The table below lists the Fermi velocities of 6 crystals that contain germanium, calculated with HSE12 in the unnamed plane-wave code. Structural relaxation was done separately, with r2SCAN, prior to the calculations reported here. The mean atomic mass in the table is not a calculated result but follows directly from the chemical formula.

| crystal | structure | mean Fermi velocity (×10⁵ m/s) | mean atomic mass (u) |
|---|---|---|---|
| La2SiGe | Amm2 | 3.95 | 94.63 |
| Ti2SiGe | Cmmm | 4.64 | 49.11 |
| W2SiGe | Cmmm | 8.55 | 117.10 |
| Mo2SiGe | Cmmm | 7.01 | 73.15 |
| Ta2SiGe | Cmmm | 10.04 | 115.65 |
| Pt2Ge | I4/mmm | 13.31 | 154.26 |

The Fermi velocity ranges from 3.95 ×10⁵ m/s for La2SiGe to 13.31 ×10⁵ m/s for Pt2Ge. Crystals with a higher Fermi velocity tend to have a higher mean atomic mass as well, though the trend is not strict. Not every pair follows it, however. For Ti2SiGe the Fermi velocity is 4.64 ×10⁵ m/s and for La2SiGe it is 3.95 ×10⁵ m/s, so Ti2SiGe has the higher Fermi velocity, but its mean atomic mass of 49.11 u is lower than the 94.63 u found for La2SiGe.